### Calculated mean nearest-neighbour distance and surface energy of films with (100) faces

The table below collects the mean nearest-neighbour distance and surface energy of 10 films with (100) faces, all of them calculated with PET-OMat-S in UPET 0.3.1.

| crystal | crystal structure | film | mean nearest-neighbour distance (Å) | surface energy (J/m²) |
|---|---|---|---|---|
| La2Sb(100) | I4/mmm | 9.3 Å | 3.254 | 0.65 |
| WSiGe(100) | Cmcm | 4.6 Å | 2.543 | 1.69 |
| AlNiPdBi(100) | Pmn2_1 | 8.3 Å | 2.520 | 0.95 |
| Fe5Ni2(100) | C2/m | 4.1 Å | 2.429 | 2.29 |
| NiPdGe2(100) | Pmn2_1 | 5.4 Å | 2.393 | 1.04 |
| ZnCd2S3(100) | C2 | 6.0 Å | 2.387 | 0.38 |
| Nb2AlN3(100) | C2/m | 9.3 Å | 2.039 | 2.35 |
| HfTiO4(100) | I-4m2 | 5.8 Å | 1.902 | 0.76 |
| ZnGeN2(100) | Pna2_1 | 8.2 Å | 1.851 | 1.50 |
| ZnSiN2(100) | Pna2_1 | 10.5 Å | 1.775 | 1.85 |

As far as this set of crystals is concerned, the mean nearest-neighbour distance gives no clear indication of the surface energy. The surface energies range from 0.38 J/m² for ZnCd2S3(100) up to 2.35 J/m² for Nb2AlN3(100). Averaged over the 3 crystals that contain nitrogen, the surface energy comes to 1.90 J/m², compared with 1.11 J/m² for the remainder. Although the mean nearest-neighbour distance of Fe5Ni2(100) (2.429 Å) is close to that of NiPdGe2(100) (2.393 Å), the two are clearly apart in surface energy, with 2.29 J/m² against 1.04 J/m².